Here we look at 10 crystals that contain nitrogen. Their band gaps were calculated with r2SCAN+rVV10, using VASP, and are collected in the table. The crystal structures used here had been relaxed beforehand with r2SCAN. The mean atomic mass in the table is simply derived from the formula of each crystal.

| crystal | mean atomic mass (u) | band gap (eV) |
|---|---|---|
| Ta2NbCN2 (Pm) | 82.5 | 0.00 |
| WMoN2 (Pmma) | 77.0 | 0.00 |
| Ti4Ta2CN (P-3m1) | 72.4 | 0.00 |
| HfTiNb2N4 (P2/m) | 58.5 | 0.00 |
| ScInN2 (I4_1/amd) | 46.9 | 1.87 |
| GaN (wurtzite) | 41.9 | 2.31 |
| CuPN2 (I-42d) | 30.6 | 2.14 |
| Ti3CN2 (I4/mmm) | 30.6 | 0.00 |
| CaCN2 (R-3m) | 20.0 | 3.88 |
| AlBN2 (P3m1) | 16.5 | 4.83 |

On the whole, the band gap decreases as the mean atomic mass increases. Check ScInN2 and Ti3CN2 for yourself. ScInN2 has the higher mean atomic mass (46.9 u, against 30.6 u for Ti3CN2), yet its band gap (1.87 eV) is larger than that of Ti3CN2 (0.00 eV). Averaged over the 3 crystals that contain titanium, the band gap is 0.00 eV, against 2.15 eV for the remaining crystals.